### Results for films with (100) faces that contain antimony: surface energy, mean nearest-neighbour distance and work function

For 6 films with (100) faces that contain antimony, the surface energy, mean nearest-neighbour distance and work function were calculated with SIESTA 5.4.2 at the LDA level. The results are given in the table.

| crystal | crystal structure | film | surface energy (J/m²) | mean nearest-neighbour distance (Å) | work function (eV) |
|---|---|---|---|---|---|
| Ca4SbPO(100) | I4mm | 11.3 Å | 1.063 | 2.504 | 2.6 |
| TiGaSb(100) | Fdd2 | 7.9 Å | 1.516 | 2.649 | 4.2 |
| InSb(100) | I-4m2 | 14.5 Å | 0.593 | 2.963 | 4.4 |
| OsSb2(100) | Pnnm | 14.9 Å | 2.269 | 2.593 | 4.6 |
| PdBiSb(100) | P-1 | 8.0 Å | 0.890 | 2.705 | 4.7 |
| SbO2(100) | C2/c | 8.7 Å | 1.539 | 2.009 | 7.2 |

Among the crystals listed, the surface energy is highest for OsSb2(100), at 2.269 J/m², and lowest for InSb(100), at 0.593 J/m². A tendency is observed for the mean nearest-neighbour distance to be smaller where the surface energy is higher.

Not every pair fits. For TiGaSb(100) the surface energy is 1.516 J/m² and the mean nearest-neighbour distance is 2.649 Å. For Ca4SbPO(100) they are 1.063 J/m² and 2.504 Å. The mean nearest-neighbour distance of TiGaSb(100) is larger, although its surface energy is higher. The surface energy of TiGaSb(100), 1.516 J/m², is close to that of SbO2(100), 1.539 J/m². The mean nearest-neighbour distance, however, is 2.649 Å for TiGaSb(100) and 2.009 Å for SbO2(100).